Survey of crystals of three elements: volume per atom, formation energy and elastic constant C44

Each of the 11 crystals of three elements in the table has its volume per atom, formation energy and elastic constant C44 from a calculation with MACE-MPA-0, run in MACE 0.3.16.

```
crystal   structure  volume per atom (Å³)  formation energy (eV/atom)  C44 (GPa)
AlCuAg         I4mm                  14.7                      -0.104      63.03
Si14GeC       P-42m                  19.1                       0.096      60.14
InNi2Ag       F-43m                  15.0                       0.113      46.58
Si3Pb3N8        P-6                  14.4                       0.027      31.08
Pt4GeSn       P-6m2                  16.6                      -0.274       3.94
MgCdSe2       I-42d                  28.6                      -0.944      22.52
Mg4Ta2S9      P-3c1                  20.4                      -1.115      10.08
Ni2PdSn       F-43m                  14.3                      -0.192      66.59
Ni3Ag2Au      P-3m1                  14.5                       0.244      26.48
RbFe2Bi2     I4/mmm                  25.6                       0.166      15.61
Co2NiSn       F-43m                  13.1                       0.065      77.80
```

The highest elastic constant C44 belongs to Co2NiSn (77.80 GPa), the lowest elastic constant C44 to Pt4GeSn (3.94 GPa). In general, the elastic constant C44 is lower where the volume per atom is larger, though not in every case. Compare Si14GeC with Ni3Ag2Au: a larger volume per atom for Si14GeC (19.1 Å³ against 14.5 Å³) comes with a higher elastic constant C44 (60.14 GPa against 26.48 GPa). The trend also fails for MgCdSe2 relative to Pt4GeSn. Although its volume per atom is larger (28.6 Å³ versus 16.6 Å³), MgCdSe2 has an elastic constant C44 of 22.52 GPa, which is higher than the 3.94 GPa of Pt4GeSn. Averaged over the 4 crystals that contain nickel, the elastic constant C44 is 54.36 GPa. For the remaining crystals it is 29.49 GPa.